Table of surface energy, ionisation energy, electron affinity and mean nearest-neighbour distance, calculated with LDA in the unnamed plane-wave code, covering 9 films with (11-20) faces.

| crystal | crystal structure | film | surface energy (J/m²) | ionisation energy (eV) | electron affinity (eV) | mean nearest-neighbour distance (Å) |
|---|---|---|---|---|---|---|
| BP(11-20) | wurtzite | 6.3 Å | 2.008 | 5.809 | 4.6 | 1.872 |
| Si3Ge3Sn2C2(11-20) | R3m | 3.7 Å | 0.600 | 4.759 | 4.5 | 2.093 |
| GaAlP2(11-20) | P3m1 | 7.6 Å | 0.939 | 5.848 | 4.1 | 2.303 |
| Ga2AsP(11-20) | R3m | 5.8 Å | 0.930 | 5.346 | 5.2 | 2.344 |
| In3AsP2(11-20) | P3m1 | 4.2 Å | 0.608 | 5.434 | 3.9 | 2.484 |
| In2SiS(11-20) | R3m | 8.5 Å | 0.500 | 5.027 | 4.7 | 2.532 |
| Hg2AsI(11-20) | R3m | 8.9 Å | 0.182 | 5.356 | 4.2 | 2.567 |
| Li3Sb(11-20) | P6_3/mmc | 4.6 Å | 0.579 | 3.616 | 2.8 | 2.630 |
| CdPbTe2(11-20) | R-3m | 6.5 Å | 0.516 | 4.779 | 4.7 | 2.891 |

Plotted against the mean nearest-neighbour distance, the electron affinity would show no clear pattern for these entries. Of all entries, Ga2AsP(11-20) shows the largest electron affinity (5.2 eV) and Li3Sb(11-20) the smallest (2.8 eV).